**Density of states near the Fermi level, Fermi velocity and volume per atom for a set of crystals of space group I4/mmm that contain mercury**

For 6 crystals of space group I4/mmm that contain mercury, the table gives the density of states near the Fermi level, Fermi velocity and volume per atom as calculated with PBEsol. The calculations were run in GPAW.

| crystal | DOS within 0.2 eV of the Fermi level (states/eV per atom) | mean Fermi velocity (×10⁵ m/s) | volume per atom (Å³) |
|---|---|---|---|
| AlHg3 | 0.3 | 12.6 | 21.861 |
| CdHg3 | 0.3 | 11.7 | 22.283 |
| GaHg3 | 0.3 | 12.0 | 22.319 |
| Hf2Hg | 0.8 | 3.7 | 21.090 |
| InHg3 | 0.3 | 12.5 | 23.875 |
| Hg | 0.3 | 11.8 | 23.879 |

Looking down the columns, the crystals with the higher density of states near the Fermi level usually have the smaller volume per atom. The volume per atom rises steadily along the series AlHg3 21.861 Å³, GaHg3 22.319 Å³, InHg3 23.875 Å³, in which one element descends its group of the periodic table.